### Calculated band gaps for crystals that contain boron

The rows hold 13 crystals that contain boron. Their band gaps are calculated values, obtained with PBE0@PBE in GPAW 26.7.0. All crystal structures had been relaxed with rev-vdW-DF2 before these calculations. Mean atomic masses follow from the formulas. They are not results of the calculations.

```json
[
  {"crystal": "MgB2H8 (P-3m1)", "mean atomic mass (u)": 5, "band gap (eV)": 6.84},
  {"crystal": "BN (zinc blende)", "mean atomic mass (u)": 12, "band gap (eV)": 6.49},
  {"crystal": "BN (Fmm2)", "mean atomic mass (u)": 12, "band gap (eV)": 5.37},
  {"crystal": "B8PN7 (Fmm2)", "mean atomic mass (u)": 13, "band gap (eV)": 3.61},
  {"crystal": "AlB3N4 (Pmm2)", "mean atomic mass (u)": 14, "band gap (eV)": 5.31},
  {"crystal": "AlB2N3 (Amm2)", "mean atomic mass (u)": 15, "band gap (eV)": 5.19},
  {"crystal": "B8AsN7 (Fmm2)", "mean atomic mass (u)": 16, "band gap (eV)": 3.25},
  {"crystal": "AlBCO (P3m1)", "mean atomic mass (u)": 16, "band gap (eV)": 3.00},
  {"crystal": "BP (P-6m2)", "mean atomic mass (u)": 21, "band gap (eV)": 1.62},
  {"crystal": "B2AsN (P-6m2)", "mean atomic mass (u)": 28, "band gap (eV)": 1.22},
  {"crystal": "B3SbN2 (P31m)", "mean atomic mass (u)": 30, "band gap (eV)": 2.52},
  {"crystal": "In3B5N8 (Pmm2)", "mean atomic mass (u)": 32, "band gap (eV)": 2.23},
  {"crystal": "GaB3As2N2 (Pmm2)", "mean atomic mass (u)": 35, "band gap (eV)": 1.55}
]
```

- Mean atomic mass and band gap run in opposite directions, as a rule. A higher mean atomic mass mostly comes with a smaller band gap.
- B3SbN2 breaks the tendency. With 30 u, its mean atomic mass is higher than the 21 u of BP. Its band gap of 2.52 eV is larger than the 1.62 eV of BP.
- The 3 crystals that contain arsenic have a mean band gap of 2.01 eV. The others average 4.22 eV.
- At the top for band gap stands MgB2H8, with 6.84 eV. At the bottom stands B2AsN, with 1.22 eV.